This table holds the band gap, transverse speed of sound and volume per atom that I calculated for 11 crystals that contain sulfur. The calculations were done with r2SCAN in the unnamed code.

```
crystal       structure  band gap (eV)  transverse speed of sound (km/s)  volume per atom (Å³)
NaH3SO5              Cc           6.25                              2.52                10.647
NbVCS               R3m           0.00                              3.82                12.772
Al2NiS4            C2/m           1.44                              3.53                16.621
Cd2SO            P4/mmm           0.60                              2.54                16.769
CuS         zinc blende           0.00                              1.97                17.223
Ba2Hf2S3O3         Fmmm           1.24                              3.27                19.576
Yb4Se3S           Pm-3m           0.00                              2.35                23.906
SnPb3S4           Pm-3m           0.00                              2.15                26.216
K2NaSbS4          I-42m           2.66                              1.65                26.873
Pb4SeS3           Pm-3m           0.62                              2.01                27.445
LiIn2BiSeS         Imm2           0.00                              1.71                28.679
```

As a rule, the volume per atom is smaller where the transverse speed of sound is higher, though not in every case. Al2NiS4 and NaH3SO5 are an exception. Al2NiS4 has the higher transverse speed of sound (3.53 km/s against 2.52 km/s). Yet its volume per atom is larger, at 16.621 Å³ against 10.647 Å³. I find the highest transverse speed of sound for NbVCS (3.82 km/s) and the lowest for K2NaSbS4 (1.65 km/s).